I used LAMMPS with Stillinger-Weber to calculate the shear modulus, volume per atom and bulk modulus of 16 crystals that contain zinc, and the table lists the results.

| crystal | structure | shear modulus (GPa) | volume per atom (Å³) | bulk modulus (GPa) |
|---|---|---|---|---|
| Zn2Cd3Hg5Te10 | P1 | 17 | 32.6 | 44 |
| Zn2CdTe2Se | I-4m2 | 24 | 28.1 | 56 |
| ZnCd3TeSe3 | P3m1 | 29 | 27.9 | 54 |
| ZnCd3Te2S2 | Pm | 29 | 27.9 | 57 |
| Zn3CdHg2Se6 | Cm | 26 | 25.2 | 61 |
| ZnCd2HgSe2S2 | P3m1 | 33 | 25.1 | 63 |
| Zn4Te2SeS | Cm | 33 | 24.9 | 82 |
| Zn5HgTeSe5 | P3m1 | 29 | 24.6 | 70 |
| ZnCd5SeS5 | P31m | 40 | 24.4 | 64 |
| ZnCd5SeS5 | Cm | 39 | 24.4 | 63 |
| Zn5CdSe6 | P3m1 | 29 | 23.5 | 63 |
| Zn5CdTe2S4 | Cm | 33 | 23.5 | 81 |
| ZnHg2S3 | Imm2 | 21 | 23.2 | 70 |
| Zn2CdHgSeS3 | Pm | 29 | 23.0 | 72 |
| CdZnS2 | Pmc2_1 | 32 | 22.2 | 71 |
| Zn4CdS5 | I-4m2 | 26 | 20.7 | 75 |

At 32.6 Å³, the volume per atom of Zn2Cd3Hg5Te10 is the largest in the set. The smallest volume per atom belongs to Zn4CdS5, with 20.7 Å³. As a tendency, the volume per atom and the bulk modulus run in opposite directions: the crystals whose volume per atom is larger mostly have a bulk modulus that is lower. Compared with ZnHg2S3, Zn4Te2SeS has a larger volume per atom, 24.9 Å³ against 23.2 Å³. Its bulk modulus, however, is higher: 82 GPa for Zn4Te2SeS and 70 GPa for ZnHg2S3. Zn5HgTeSe5 and Zn5CdSe6 also depart from the tendency. Although the volume per atom of Zn5HgTeSe5 is larger, at 24.6 Å³ compared with 23.5 Å³ for Zn5CdSe6, its bulk modulus (70 GPa) is higher than that of Zn5CdSe6 (63 GPa).